The table below lists minimum optical phonon frequency, Debye temperature and elastic constant C11 for 6 crystals that contain manganese, all calculated at the PBE level with GPAW.

| crystal | structure | min. optical phonon at Γ (cm⁻¹) | elastic Debye temperature (K) | C11 (GPa) |
|---|---|---|---|---|
| MnPt3 | Cu3Au type | 115.4 | 303 | 301.3 |
| MnAs2O6 | P-31m | 147.3 | 525 | 314.3 |
| MnCu3 | Cu3Au type | 150.1 | 348 | 153.2 |
| TaMnAlRh | F-43m | 177.1 | 448 | 368.3 |
| TaMnAlCo | F-43m | 200.3 | 490 | 374.4 |
| NbMnAlCo | F-43m | 216.5 | 548 | 352.8 |

Among these crystals, NbMnAlCo has the highest minimum optical phonon frequency (216.5 cm⁻¹) and MnPt3 the lowest (115.4 cm⁻¹). Where the elastic constant C11 is higher, the minimum optical phonon frequency is usually higher too. For MnPt3 and MnCu3, things go the other way: MnPt3 leads in elastic constant C11 with 301.3 GPa against 153.2 GPa, but its minimum optical phonon frequency is lower, at 115.4 cm⁻¹ compared with 150.1 cm⁻¹. Averaged over the 3 crystals that contain aluminium, the minimum optical phonon frequency is 198.0 cm⁻¹, compared with 137.6 cm⁻¹ for all others.